**Formation energy, lattice parameter c and volume per atom for a set of crystals of space group Cmc2_1 that contain sulfur**

For 9 crystals of space group Cmc2_1 that contain sulfur, the table gives formation energy, lattice parameter c and volume per atom. The values come from PET-MAD-S 1.6 calculations that I run in UPET 0.3.1.

| crystal | formation energy (eV/atom) | c (Å) | volume per atom (Å³) |
|---|---|---|---|
| Cs2S3 | -1.0280 | 8.1059 | 34.798 |
| K2SeS2 | -0.9922 | 7.5084 | 28.114 |
| K2S3 | -1.0043 | 7.4398 | 27.240 |
| Li2S3 | -0.8402 | 7.2894 | 18.947 |
| Na2S3 | -0.8370 | 6.8655 | 21.299 |
| Ag2SnSeS2 | -0.3193 | 6.8260 | 25.610 |
| Mg3Se2S | -1.5413 | 6.6943 | 25.096 |
| Ag2GeS3 | -0.3194 | 6.4610 | 22.362 |
| PdPt2S3 | -0.2800 | 5.8596 | 17.728 |

Cs2S3 has the largest lattice parameter c in the table, 8.1059 Å, and PdPt2S3 the smallest, 5.8596 Å. As a rule, though not a strict one, a crystal with a larger volume per atom also has a larger lattice parameter c. Compare Mg3Se2S with Li2S3. The volume per atom is 25.096 Å³ for Mg3Se2S and 18.947 Å³ for Li2S3. The lattice parameter c is 6.6943 Å and 7.2894 Å. So Mg3Se2S has the larger volume per atom and yet the smaller lattice parameter c.